The table lists formation energy, mean nearest-neighbour distance and band gap for 13 crystals of four elements. All values were calculated with r2SCAN in VASP 6.6.1.

```
crystal,structure,formation energy (eV/atom),mean nearest-neighbour distance (Å),band gap (eV)
SrAl2B2O7,R32,-3.1092,1.548,5.25
Sr2HfTiO6,Amm2,-3.5956,2.091,2.94
Hf2GeSnO8,Pmmn,-2.8189,1.971,2.81
NaSn2BiO6,P4mm,-1.6673,2.106,2.05
Hg2Ge2N3Cl3,R3,0.0075,2.138,0.55
TiMoSiGe,P3m1,-0.2757,2.569,0.00
Hg4Te2SeS,P4/mmm,-0.0179,2.933,0.00
ZrTiNb2Si4,Pmm2,-0.4428,2.607,0.00
VBeAg2Se4,I-4,-0.5304,2.351,0.00
CdHg4Te3Se2,C2/m,-0.1532,2.896,0.00
HfTi2VSi8,Pm,-0.4573,2.493,0.00
MgHfInC,P-6m2,-0.4246,2.471,0.00
TaRe3Te4S4,R3m,-0.5399,2.499,0.00
```

The formation energy ranges from -3.5956 eV/atom for Sr2HfTiO6 to 0.0075 eV/atom for Hg2Ge2N3Cl3. Most pairs of crystals follow one pattern. The one with the larger mean nearest-neighbour distance also has the higher formation energy. An exception is ZrTiNb2Si4. It has a larger mean nearest-neighbour distance than Hg2Ge2N3Cl3 (2.607 Å and 2.138 Å), yet a lower formation energy (-0.4428 eV/atom and 0.0075 eV/atom).